Distance to the site's neighbours and maximum gap near the Fermi level of silicon-doped crystals

For 13 silicon-doped crystals, the distance to the site's neighbours and maximum gap near the Fermi level below were calculated with r2SCAN using VASP 6.6.1.

```
crystal	crystal structure	defect	mean distance to neighbours (Å)	max. gap near the Fermi level (eV)
AlPO4	C222_1	Si-doped, cell of 24 atoms	1.6239	6.176
KNa2AsO4	I-42m	Si-doped, cell of 32 atoms	1.6357	3.975
Li3AlH6	R-3	Si-doped, cell of 40 atoms	1.6451	3.377
Li2GePbS4	I-42m	Si-doped, cell of 32 atoms	2.1326	2.638
SrTiO3	cubic perovskite	Si-doped, cell of 40 atoms	1.8441	2.219
LiNbO2	P6_3/mmc	Si-doped, cell of 32 atoms	2.5682	1.304
GaAlAs2	P3m1	Si-doped, cell of 36 atoms	2.4290	1.100
CdTe	wurtzite	Si-doped, cell of 36 atoms	2.5846	1.007
Sc3InN4	I4/mmm	Si-doped, cell of 32 atoms	2.1044	0.948
CdP2	I4_122	Si-doped, cell of 24 atoms	2.2643	0.922
AlGa5As6	Pm	Si-doped, cell of 24 atoms	2.4173	0.839
AlInAs2	P3m1	Si-doped, cell of 36 atoms	2.4608	0.761
AlIn3As4	P-43m	Si-doped, cell of 32 atoms	2.5355	0.693
```

Of these crystals, Si-doped CdTe has the largest distance to the site's neighbours, at 2.5846 Å, and Si-doped AlPO4 the smallest distance to the site's neighbours, at 1.6239 Å. The maximum gap near the Fermi level mostly falls as the distance to the site's neighbours rises, being smaller in crystals whose distance to the site's neighbours is larger. Si-doped LiNbO2 is an exception: its distance to the site's neighbours is larger than that of Si-doped CdP2 (2.5682 Å against 2.2643 Å), yet its maximum gap near the Fermi level is larger (1.304 eV against 0.922 eV). The same reversal holds for Si-doped CdTe relative to Si-doped AlGa5As6: a larger distance to the site's neighbours (2.5846 Å against 2.4173 Å) together with a larger maximum gap near the Fermi level (1.007 eV against 0.839 eV). Si-doped AlPO4 and Si-doped Li3AlH6 have nearly the same distance to the site's neighbours (1.6239 Å and 1.6451 Å) but clearly different maximum gap near the Fermi level (6.176 eV and 3.377 eV). The distance to the site's neighbours averages 1.9180 Å among the 4 crystals that contain oxygen and 2.2860 Å among the others.